Crystals that contain lithium, computed minimum direct gap and shear modulus

9 crystals that contain lithium are listed below with their minimum direct gap and shear modulus. All values were calculated with r2SCAN in GPAW.

| crystal | structure | minimum direct gap (eV) | shear modulus (GPa) |
|---|---|---|---|
| Li3SbTe4 | P-43m | 1.2 | 3.4 |
| NaLi5Sb2 | P3m1 | 1.9 | 21.5 |
| LiMgAs | half-Heusler | 2.3 | 40.6 |
| CsLiS | P6_3/mmc | 2.7 | 17.3 |
| KLiS | P6_3/mmc | 3.4 | 21.8 |
| Li2S | P6_3/mmc | 4.2 | 24.9 |
| Li6CdCl8 | Fm-3m | 4.9 | 19.6 |
| LiBr | zinc blende | 5.6 | 7.0 |
| LiBr | NiAs type | 5.8 | 16.9 |

Li3SbTe4 sits at the bottom in shear modulus with 3.4 GPa. LiMgAs sits at the top with 40.6 GPa. No clear relation between the minimum direct gap and the shear modulus is seen in this table.